Bulk modulus and Debye temperature of crystals that contain niobium: calculated values

The bulk modulus and Debye temperature of 18 crystals that contain niobium were obtained from MACE-MPA-0 calculations performed with MACE 0.3.16 and are collected in the table.

```
crystal     structure  bulk modulus (GPa)  elastic Debye temperature (K)
TiNbN2          P-3m1               331.9                            739
TiTaNbC3         P3m1               318.5                            705
Nb5C2N3          R-3m               301.3                            458
ZrHf2Nb2N5       R-3m               283.4                            488
Nb5VN6            P-6               265.7                            502
NbMo2Si6         C222               248.0                            711
NbSiCN         P4/mmm               242.0                            563
NbAlCoRh         P4mm               202.2                            444
Zr6NbGeO16         C2               199.2                            359
NbAl5Co4       P4/mmm               186.7                            584
Sr3Ta2NbO9      P-3m1               176.9                            453
KNaTaNbO6        Pmmm               174.2                            603
Ta2NbPN2           Pm               161.1                            277
TaNbSi           P3m1               149.5                            217
Sr2NbSnO6        P4/m               124.7                            480
Ba2NbAsO6      P4/mmm               115.2                            434
NbGaC2            R3m               101.6                            349
NbSnC2          P-4m2                88.4                            304
```

- The bulk modulus and the Debye temperature are found to rise together in most cases.
- Not every pair fits. For Nb5C2N3 the bulk modulus is 301.3 GPa and the Debye temperature is 458 K. For KNaTaNbO6 they are 174.2 GPa and 603 K. The Debye temperature of Nb5C2N3 is lower, although its bulk modulus is higher.
- An exception is likewise recorded for Zr6NbGeO16 relative to Sr2NbSnO6. The higher bulk modulus belongs to Zr6NbGeO16, at 199.2 GPa against 124.7 GPa, yet a Debye temperature of 359 K is obtained for Zr6NbGeO16, which is lower than the 480 K of Sr2NbSnO6.
- Averaged over the 6 crystals that contain nitrogen, the bulk modulus is 264.2 GPa. For the remaining crystals, the average is 173.8 GPa.